The table below lists mean nearest-neighbour distance and surface energy for 9 films that contain tin, all calculated at the PET-OMat-S level with UPET 0.3.1.

```
crystal            crystal structure    film  mean nearest-neighbour distance (Å)  surface energy (J/m²)
SiSnC2(11-20)                    R3m   6.6 Å                                1.907                    1.8
SiGe3SnPb2C(010)                Amm2  16.6 Å                                2.381                    0.6
Sc2Ni2SnTe(11-20)                R3m   6.4 Å                                2.566                    1.2
NiAg2Sn(100)                  P4/nmm   6.3 Å                                2.672                    0.8
PdSn4(001)                      Ccce   6.5 Å                                2.679                    0.5
NiAuSn(001)                   I4/mmm  18.8 Å                                2.691                    0.6
AuPdSn2(11-20)                 P-3m1   4.2 Å                                2.709                    0.6
AuSn(110)                     P4/mmm   4.9 Å                                2.933                    0.4
InSnBi(100)                     I4mm   5.4 Å                                3.196                    0.3
```

Crystals with a higher surface energy mostly have a smaller mean nearest-neighbour distance, though not in every case. The trend does not hold for NiAg2Sn(100) and SiGe3SnPb2C(010). Although NiAg2Sn(100) has the higher surface energy (0.8 J/m² against 0.6 J/m²), its mean nearest-neighbour distance is larger: 2.672 Å against 2.381 Å. Ranked by mean nearest-neighbour distance, InSnBi(100) stands at the top with 3.196 Å and SiSnC2(11-20) at the bottom with 1.907 Å.